Summary of minimum optical phonon frequency, mean nearest-neighbour distance, maximum zone-centre phonon frequency without LO shift and density across crystals that contain molybdenum

The table lists minimum optical phonon frequency, mean nearest-neighbour distance, maximum zone-centre phonon frequency without LO shift and density for 7 crystals that contain molybdenum, calculated with MACE-MPA-0 in MACE.

| crystal | structure | min. optical phonon at Γ (cm⁻¹) | mean nearest-neighbour distance (Å) | max. phonon at Γ, no LO shift (cm⁻¹) | density (g/cm³) |
|---|---|---|---|---|---|
| TiMo2 | cubic Laves | 119.70 | 2.756 | 246 | 7.955 |
| AlRu2Mo | Heusler | 106.96 | 2.648 | 295 | 9.446 |
| Ti3MoSi2 | Fmm2 | 104.63 | 2.559 | 347 | 5.450 |
| Cd6Mo | Fm-3m | 43.92 | 3.003 | 172 | 8.349 |
| Ta5CoMo4 | P4/mmm | 36.46 | 2.765 | 226 | 13.641 |
| Ti3Mo2N5 | I4/mmm | -105.98 | 2.115 | 503 | 6.904 |
| Zr3Mo3CN5 | P3m1 | -113.11 | 2.225 | 494 | 7.784 |

The density is highest for Ta5CoMo4 and lowest for Ti3MoSi2, at 13.641 g/cm³ and 5.450 g/cm³. Where the density is higher, the maximum zone-centre phonon frequency without LO shift is lower in most cases. The comparison between AlRu2Mo and TiMo2 breaks the pattern. The density is 9.446 g/cm³ for AlRu2Mo and 7.955 g/cm³ for TiMo2, but the maximum zone-centre phonon frequency without LO shift of AlRu2Mo, 295 cm⁻¹, is higher than the 246 cm⁻¹ found for TiMo2. Imaginary frequencies appear in the table as negative values, and their presence means the structure is not stable in this form.